Mean nearest-neighbour distance and density for a set of crystals of space group Cm

We calculated the mean nearest-neighbour distance and density of 15 crystals of space group Cm. The method was GFN1-xTB, and the program was tblite. The results fill the table below. The mean atomic mass is simply worked out from the chemical formula, not from the calculations.

| crystal | mean nearest-neighbour distance (Å) | density (g/cm³) | mean atomic mass (u) |
|---|---|---|---|
| Mo4Se5S3 | 2.510 | 6.306 | 72.9 |
| ZrMo2S6 | 2.481 | 4.648 | 52.8 |
| Ga7SbAs7P | 2.478 | 5.156 | 72.8 |
| Si5GeSn2 | 2.458 | 3.848 | 56.3 |
| Si5Sn3 | 2.450 | 4.049 | 62.1 |
| Ga4AsP3 | 2.446 | 4.066 | 55.8 |
| W4Se3S5 | 2.441 | 9.006 | 94.4 |
| GaAlP2 | 2.404 | 3.005 | 39.7 |
| Al5GaAsP5 | 2.397 | 2.782 | 36.2 |
| Al6SbAs3P2 | 2.391 | 3.592 | 47.5 |
| Si5GeSnC | 2.206 | 3.576 | 43.0 |
| Al2Ga2AsP2N | 2.188 | 3.705 | 43.0 |
| Si5GeSnC3 | 2.025 | 3.926 | 36.8 |
| Ge5C7 | 1.760 | 5.402 | 37.3 |
| Si2GeC5 | 1.759 | 3.961 | 23.6 |

In most cases, the crystal with the larger mean nearest-neighbour distance also has the higher mean atomic mass. The tendency does not hold for ZrMo2S6 and W4Se3S5. With 2.481 Å against 2.441 Å, ZrMo2S6 has the larger mean nearest-neighbour distance, but with 52.8 u against 94.4 u, its mean atomic mass is lower.